## The bulk modulus and Young's modulus of crystals that contain germanium

Here are 19 crystals that contain germanium, each with its bulk modulus and Young's modulus as calculated by SevenNet-0. The calculations were run in SevenNet.

| crystal | bulk modulus (GPa) | Young's modulus (GPa) |
|---|---|---|
| Hf3VSi4Ge4 (C222) | 140.13 | 133.8 |
| Co4Si3Ge (Pmc2_1) | 175.75 | 167.7 |
| Si4Ge2SnC3 (R3m) | 116.85 | 114.2 |
| GeSn6C5 (P3m1) | 115.83 | 118.8 |
| SiGe (zinc blende) | 76.95 | 83.1 |
| Be2Ge (antifluorite) | 89.07 | 52.0 |
| HfSi4Ge2SnO16 (C2) | 13.35 | 43.0 |
| FeNiSiGe (P2_1) | 149.60 | 113.6 |
| Zr3Ge3N8 (R3) | 144.40 | 91.5 |
| Ni2Pd2SiGe3 (Pm) | 145.38 | 75.3 |
| NiPtSiGe (Pmn2_1) | 140.46 | 75.4 |
| Ni2PdIrGe4 (Pm) | 136.97 | 73.5 |
| NiGe2 (fluorite) | 100.37 | 49.0 |
| Cd2Ge2N3Cl3 (R3) | 60.11 | 53.1 |
| CoNi2Ge6 (P-3m1) | 106.91 | 51.3 |
| ScGeSbTe4 (Cmme) | 39.01 | 51.6 |
| TiWSi2Ge2 (F222) | 168.19 | 151.9 |
| Be4Si3GeAs4P4 (Cm) | 68.94 | 63.6 |
| Na4GeO3 (Cc) | 32.61 | 46.8 |

There is a general tendency in the table for a higher bulk modulus to go along with a higher Young's modulus. One exception is Ni2Pd2SiGe3. Its bulk modulus of 145.38 GPa is higher than the 115.83 GPa of GeSn6C5, but its Young's modulus, at 75.3 GPa, is lower than that of GeSn6C5, at 118.8 GPa. NiGe2 and Cd2Ge2N3Cl3 also go against the trend. Although NiGe2 has the higher bulk modulus of the two (100.37 GPa versus 60.11 GPa), the Young's modulus of NiGe2 is lower: 49.0 GPa, compared with 53.1 GPa for Cd2Ge2N3Cl3. Compare Hf3VSi4Ge4 and NiPtSiGe. Their bulk modulus hardly differs, at 140.13 GPa and 140.46 GPa, while their Young's modulus is clearly apart, at 133.8 GPa and 75.4 GPa. Whether every crystal listed here can actually be made is a question these calculations do not answer, and some of them have so far existed only in theory.